**Films with (100) faces, calculated mean nearest-neighbour distance and surface energy**

Below are the calculated mean nearest-neighbour distance and surface energy of 10 films with (100) faces. All values were obtained with PET-MAD-S 1.6 in UPET 0.3.1.

\begin{tabular}{lrrrr}
\hline
crystal & crystal structure & film & mean nearest-neighbour distance (Å) & surface energy (J/m²) \\
\hline
ZnO(100) & P4\_2/mnm & 5.5 Å & 1.86 & 0.704 \\
CrP2(100) & C2/m & 10.6 Å & 2.30 & 1.544 \\
PtGe(100) & Pnma & 5.7 Å & 2.46 & 1.289 \\
MgF2(100) & rutile & 9.3 Å & 1.95 & 0.872 \\
NbPd3(100) & I4/mmm & 5.8 Å & 2.71 & 2.223 \\
Sc3Pb(100) & I4/mmm & 6.5 Å & 3.09 & 1.240 \\
IrWO4(100) & Cmmm & 6.6 Å & 1.92 & 1.855 \\
CoSbS(100) & Pmn2\_1 & 5.4 Å & 2.23 & 1.144 \\
TiAg4S4(100) & I-42m & 5.9 Å & 2.36 & 0.422 \\
Ag3Sn(100) & Pmmn & 4.8 Å & 2.93 & 0.682 \\
\hline
\end{tabular}

The highest surface energy in the table belongs to NbPd3(100), at 2.223 J/m². The lowest surface energy belongs to TiAg4S4(100), at 0.422 J/m². Within this set, the surface energy does not follow the mean nearest-neighbour distance in any clear way. MgF2(100) and IrWO4(100) match closely in mean nearest-neighbour distance (1.95 Å, 1.92 Å) but not in surface energy (0.872 J/m², 1.855 J/m²).